### Substitution energy and maximum atomic spin moment of point defects in crystals that contain phosphorus: calculated values

This table collects substitution energy and maximum atomic spin moment for 7 point defects in crystals that contain phosphorus, all obtained from PBE calculations in CP2K.

```
crystal  crystal structure                                                              defect  substitution energy (eV)  max. spin moment of an atom (μB)
LiPF6                  R-3  Ge-doped, +3% biaxial strain in the (0001) plane, cell of 32 atoms                      4.14                              0.12
GaPO4                  I-4                                          Ge-doped, cell of 30 atoms                      5.22                              0.23
BiPO5                   Cc                                          Ge-doped, cell of 42 atoms                      1.43                              0.30
BP                       –                                   Si-doped, sheet, cell of 32 atoms                      1.77                              0.41
RuP2                  Pnnm                                          Co-doped, cell of 24 atoms                      0.68                              0.66
LiP5                Pna2_1                                          Ge-doped, cell of 24 atoms                      1.00                              0.79
B4PN3                   Cm                                           O-doped, cell of 32 atoms                      0.40                              0.80
```

Sorting by maximum atomic spin moment shows a tendency: a larger maximum atomic spin moment is usually paired with a lower substitution energy. One exception is Ge-doped GaPO4 against Ge-doped LiPF6: Ge-doped GaPO4 has the larger maximum atomic spin moment (0.23 μB against 0.12 μB), yet its substitution energy is higher (5.22 eV against 4.14 eV).